The values in this table were calculated, not taken from elsewhere: outward shift of the neighbours, density of states near the Fermi level, defect formation energy and maximum shift of a host atom for 14 point defects in crystals that contain scandium, from PBEsol runs in Quantum ESPRESSO.

| crystal | crystal structure | defect | mean outward shift of neighbours (Å) | DOS within 0.4 eV of the Fermi level (states/eV per atom) | defect formation energy (eV) | max. shift of a host atom (Å) |
|---|---|---|---|---|---|---|
| MgSc | R-3m | Mg vacancy, cell of 31 atoms | −0.018 | 1.172 | 1.7 | 0.02 |
| ScRu | R-3m | Ru vacancy, +2% biaxial strain in the (111) plane, cell of 31 atoms | 0.008 | 0.851 | 0.3 | 0.02 |
| ScIr2 | cubic Laves | Sc vacancy, cell of 23 atoms | −0.041 | 0.786 | 2.0 | 0.26 |
| LiSc2Co | Heusler | Li-on-Sc antisite, cell of 32 atoms | −0.016 | 0.683 | 1.1 | 0.12 |
| ScCd3 | P6_3/mmc | Cd-on-Sc antisite, cell of 24 atoms | 0.001 | 0.537 | 0.4 | 0.09 |
| ScAl2 | cubic Laves | Sc vacancy, cell of 23 atoms | 0.013 | 0.501 | 2.6 | 0.12 |
| ScIn3 | Cu3Au type | In-on-Sc antisite, cell of 32 atoms | 0.024 | 0.447 | 2.9 | 0.02 |
| CsScBr2Cl | Cmmm | Sc vacancy, +2.25% biaxial strain in the (110) plane, cell of 29 atoms | 0.128 | 0.401 | −0.8 | 0.20 |
| ScRuP | P-62m | Sc vacancy, cell of 26 atoms | −0.011 | 0.361 | 3.9 | 0.27 |
| ScAuGe | P6_3mc | Au-on-Sc antisite, cell of 36 atoms | −0.006 | 0.259 | 3.0 | 0.12 |
| Sc2InBiN4 | P4/mmm | N vacancy (next to 2 In and 4 Sc), cell of 31 atoms | 0.047 | 0.239 | 2.5 | 0.26 |
| YSc2N3 | P-3m1 | N vacancy (next to 6 Sc), cell of 23 atoms | 0.073 | 0.181 | 3.6 | 0.07 |
| YSc5N6 | P-3m1 | N vacancy (site 2 of 3), cell of 35 atoms | 0.114 | 0.140 | 3.3 | 0.11 |
| Sc3ZrN4 | Pm-3m | Sc vacancy, cell of 31 atoms | 0.109 | 0.088 | 6.3 | 0.13 |

The density of states near the Fermi level and the outward shift of the neighbours tended to move in opposite directions: where the density of states near the Fermi level was higher, the outward shift of the neighbours was mostly smaller. This did not hold for the Ru vacancy in ScRu compared with the Sc vacancy in ScRuP. With a higher density of states near the Fermi level of 0.851 states/eV per atom against 0.361 states/eV per atom, the Ru vacancy in ScRu still had a larger outward shift of the neighbours, 0.008 Å against −0.011 Å. Taking only the 4 crystals that contain nitrogen, I got a mean outward shift of the neighbours of 0.086 Å. The others gave a mean of 0.008 Å. The Sc vacancy in CsScBr2Cl had the largest outward shift of the neighbours in the table (0.128 Å), and the Sc vacancy in ScIr2 had the smallest outward shift of the neighbours (−0.041 Å). These were neutral defects, and the energies assumed atoms exchanged with the pure elements.